## Calculated maximum atomic spin moment and degree of spin polarisation near the Fermi level for crystals that contain manganese

The maximum atomic spin moment and degree of spin polarisation near the Fermi level in the following table were computed in SIESTA with LDA, for 10 crystals that contain manganese. I added the mean atomic mass for comparison. It comes from the formula, not from the calculations.

| crystal | mean atomic mass (u) | max. spin moment of an atom (μB) | degree of spin polarisation (%) |
|---|---|---|---|
| MnFeCo3Pd3 (Pmmm) | 75.9 | 2.898 | 5.63 |
| MnRh (CsCl type) | 78.9 | 3.248 | 69.99 |
| MnZn3Be3Co (P-4m2) | 42.1 | 1.681 | 10.83 |
| CaMn2AsP (P3m1) | 51.2 | 1.789 | 16.72 |
| Mn2AuPd (Heusler) | 103.3 | 3.762 | 53.79 |
| Mn2Fe3Co3 (Pmm2) | 56.8 | 0.563 | 8.81 |
| MnPdTe2Se2 (P2/m) | 95.8 | 2.502 | 30.67 |
| MnGa (P4/mmm) | 62.3 | 2.352 | 28.26 |
| MnPdGe (P-62m) | 78.0 | 3.152 | 36.06 |
| MnZn (CsCl type) | 60.2 | 2.672 | 60.99 |

As a rule, a higher degree of spin polarisation near the Fermi level goes with a larger maximum atomic spin moment in this table, with some exceptions. CaMn2AsP and MnFeCo3Pd3 go against this. The degree of spin polarisation near the Fermi level of CaMn2AsP is higher (16.72 % against 5.63 %), but its maximum atomic spin moment is smaller than that of MnFeCo3Pd3 (1.789 μB against 2.898 μB). Of MnZn and MnPdGe, MnZn has the higher degree of spin polarisation near the Fermi level, 60.99 % to 36.06 %, and still its maximum atomic spin moment (2.672 μB) is smaller than that of MnPdGe (3.152 μB). So this pair breaks the tendency too. The lowest degree of spin polarisation near the Fermi level belongs to MnFeCo3Pd3, at 5.63 %. The highest belongs to MnRh, at 69.99 %. The 3 crystals that contain cobalt have a mean degree of spin polarisation near the Fermi level of 8.42 %, the others one of 42.35 %.